**Calculated densities of states near the Fermi level of crystals of space group Pmm2 that contain silicon**

CP2K 2026.2 was used with PBE to calculate the densities of states near the Fermi level of the 15 crystals of space group Pmm2 that contain silicon tabulated below. Geometry relaxation was done separately with PBEsol, and the resulting structures were used as they stood. Mean atomic masses are included for reference and are derived from the formulae, not from the calculations.

```
crystal      DOS within 0.2 eV of the Fermi level (states/eV per atom)  mean atomic mass (u)
ZrW3Si4                                                          0.427                 94.39
ZrTa3Si4                                                         0.444                 93.30
TaNbSi2                                                          0.378                 82.51
TiTaSiGe                                                         0.486                 82.38
Ti2Ta2Si3Ge                                                      0.503                 76.81
TiTaSi2                                                          0.549                 71.25
Zr2HfNbSi4                                                       0.492                 70.77
TiTaNb2Si4                                                       0.452                 65.87
Si3Ge3PbC                                                        0.013                 65.17
Zr2HfTiSi4                                                       0.412                 65.14
TaNbV2Si4                                                        0.417                 61.01
Ti2WMoSi4                                                        0.426                 60.98
Ti2TaNbSi4                                                       0.532                 60.24
Si3Ge2SnC2                                                       0.218                 46.53
NbV2NiSi4                                                        0.479                 45.73
```

There is no discernible trend connecting mean atomic mass with density of states near the Fermi level in this set. Si3Ge3PbC and Zr2HfTiSi4 have nearly the same mean atomic mass (65.17 u and 65.14 u) but clearly different values of density of states near the Fermi level (0.013 states/eV per atom and 0.412 states/eV per atom).